This entry collects the mean nearest-neighbour distances of 16 crystals that contain tin. The values are results of PET-OMAD-S calculations performed with UPET 0.3.1. The values of mean atomic mass are taken from the formula of each crystal and were not calculated. Calculations of this kind do not show whether all of these crystals can be made, and some of them exist only on paper.

```
crystal	structure	mean nearest-neighbour distance (Å)	mean atomic mass (u)
NaLiSn4As4	P2/m	2.7296	80
HfCdAu2Sn2	R3m	2.7790	154
SnPb2SeS2	P-3m1	2.9333	113
Si5Sn2	R3m	2.4307	54
SnPb3Te4	R3m	3.1823	156
Si2SnO6	C2/c	1.6680	30
La4InSi4Sn	P4/m	2.7742	90
Au2SnPbTe4	I-4	2.7844	154
Si5Sn2C	R3m	2.2479	49
CdSnTe2	P4/mmm	3.0516	122
Ag3Sn	P-6m2	2.8863	111
HfSnO4	P2_1/c	2.0658	60
BaSn5	P6/mmm	3.1186	122
HfSnO4	P-42_1m	2.0673	60
Zr3SnC4	P-43m	2.1836	55
AuSn2	Pbca	2.7376	145
```

At the upper end of the range in mean nearest-neighbour distance stands SnPb3Te4, with 3.1823 Å. At the lower end stands Si2SnO6, with 1.6680 Å. In general, a higher mean atomic mass is accompanied by a larger mean nearest-neighbour distance, though the relation is not strict. The tendency does not hold for AuSn2 and Ag3Sn. With a mean atomic mass of 145 u, AuSn2 lies above Ag3Sn at 111 u, yet the mean nearest-neighbour distance of AuSn2 is smaller, with 2.7376 Å against 2.8863 Å.